Results for crystals of space group R-3m: density, formation energy and mean nearest-neighbour distance

For 9 crystals of space group R-3m I calculated the density, formation energy and mean nearest-neighbour distance with SevenNet-l3i5, using SevenNet 0.13.0, and the following table sets out the results. One column differs from the others: the mean atomic mass is given by the formula, not by the calculations.

| crystal | mean atomic mass (u) | density (g/cm³) | formation energy (eV/atom) | mean nearest-neighbour distance (Å) |
|---|---|---|---|---|
| FeNi2Pt | 92.1 | 12.23 | 0.027 | 2.4858 |
| TaVC2 | 64.0 | 10.42 | -0.532 | 2.1516 |
| TiPt | 121.5 | 12.90 | -0.670 | 2.7834 |
| TiNbC2 | 41.2 | 6.32 | -0.738 | 2.2010 |
| ScMn3S4 | 42.3 | 4.15 | -0.872 | 2.5659 |
| MgZn3O4 | 35.6 | 5.87 | -1.650 | 2.1513 |
| CsLuS2 | 93.0 | 5.48 | -1.821 | 2.9168 |
| Cs2LiLuCl6 | 66.0 | 3.64 | -2.175 | 2.8143 |
| HfNbO4 | 55.9 | 8.62 | -2.849 | 2.1825 |

I find the highest formation energy for FeNi2Pt, at 0.027 eV/atom, and the lowest for HfNbO4, at -2.849 eV/atom. Where the formation energy is higher, the density is mostly higher as well. I would point to ScMn3S4 and HfNbO4 as a case that goes against this. Although ScMn3S4 has the higher formation energy (-0.872 eV/atom, compared with -2.849 eV/atom), its density (4.15 g/cm³) is lower than that of HfNbO4 (8.62 g/cm³).